Calculated with HSE06 in the unnamed code, the density of states near the Fermi level and work function of 10 films with (100) faces are listed here. Structures come from an earlier relaxation with PBEsol.

```
crystal             crystal structure                     film  DOS within 0.2 eV of the Fermi level (states/eV per atom)  work function (eV)
Ta5Nb3Pd(100)                       –  10 Å, Nb at the surface                                                        0.7               3.530
Hf2ZnIn4(100)                       –  10 Å, Zn at the surface                                                        0.7               3.867
Hf3Ta2NbSi4(100)                    –  14 Å, Nb at the surface                                                        0.6               4.284
YNiCuSi2(100)                       –   8 Å, Ni at the surface                                                        0.5               4.253
Nb2Te3(100)                      C2/m                   18.6 Å                                                        0.4               4.745
Ca5Co6Pd4Si10(100)                  –  10 Å, Pd at the surface                                                        0.3               3.976
CaCo2Si2(100)                  I4/mmm                   11.5 Å                                                        0.3               4.013
BaCuAgGe2(100)                      –   9 Å, Cu at the surface                                                        0.3               3.450
ZnGaCuIr(100)                       –  10 Å, Cu at the surface                                                        0.2               4.457
BaCo2Ge2(100)                  I4/mmm                    5.9 Å                                                        0.2               3.292
```

No clear link between work function and density of states near the Fermi level appears here.